### Crystals that contain tantalum compared by formation energy, mean nearest-neighbour distance and density

For 10 crystals that contain tantalum, the formation energy, mean nearest-neighbour distance and density were computed at the PBEsol level with VASP. The table gives the results.

\begin{tabular}{lrrrr}
\hline
crystal & structure & formation energy (eV/atom) & mean nearest-neighbour distance (Å) & density (g/cm³) \\
\hline
TiTaSi2 & Pmmm & -0.4633 & 2.5816 & 7.985 \\
TaPO5 & P4/nmm & -2.6603 & 1.6202 & 5.821 \\
HfTa2Si2Ge4 & P2 & -0.4539 & 2.6209 & 10.416 \\
TaAlO4 & Cmmm & -2.9826 & 1.9421 & 7.269 \\
TaCo2Ru2Mo & Imm2 & -0.0021 & 2.5218 & 12.343 \\
Ta3Nb2P5 & Cm & -1.0455 & 2.5200 & 9.452 \\
Ta6AlGeC4 & P-6m2 & -0.6040 & 2.2842 & 13.130 \\
Ta2NbC3 & Cmmm & -0.6671 & 2.2162 & 12.374 \\
TaV4C5 & I4/mmm & -0.5119 & 2.0420 & 7.942 \\
TaV3C4 & Pm-3m & -0.5104 & 2.1125 & 8.406 \\
\hline
\end{tabular}

The mean nearest-neighbour distance and the formation energy tend to move together. Where the mean nearest-neighbour distance is larger, the formation energy is mostly higher too. Compare Ta3Nb2P5 and TaV4C5: the mean nearest-neighbour distance is 2.5200 Å for Ta3Nb2P5 and 2.0420 Å for TaV4C5, while the formation energy is −1.0455 eV/atom and −0.5119 eV/atom. Against the tendency, the formation energy of Ta3Nb2P5 is lower. The mean nearest-neighbour distance spans from 1.6202 Å for TaPO5 to 2.6209 Å for HfTa2Si2Ge4.